# Computed values of mean nearest-neighbour distance, bulk modulus and estimated Vickers hardness for crystals of space group Pmn2_1 that contain arsenic

The table below lists the mean nearest-neighbour distance, bulk modulus and estimated Vickers hardness of 6 crystals of space group Pmn2_1 that contain arsenic, as calculated with r2SCAN in VASP.

```
crystal,mean nearest-neighbour distance (Å),bulk modulus (GPa),estimated Vickers hardness (GPa)
In2SbAs,2.692,49.4,3.8
In2AsP,2.578,62.9,4.8
AlInAs2,2.494,66.5,5.5
GaAlAs2,2.454,74.7,7.0
Al2AsP,2.391,83.6,7.3
Ga2AsP,2.380,81.0,8.0
```

If the table is arranged by estimated Vickers hardness, the values of mean nearest-neighbour distance are found to run in exactly the opposite order. For Al2AsP 2.391 Å, Ga2AsP 2.380 Å, In2AsP 2.578 Å, the mean nearest-neighbour distance does not change in one direction as the varied element moves down its group.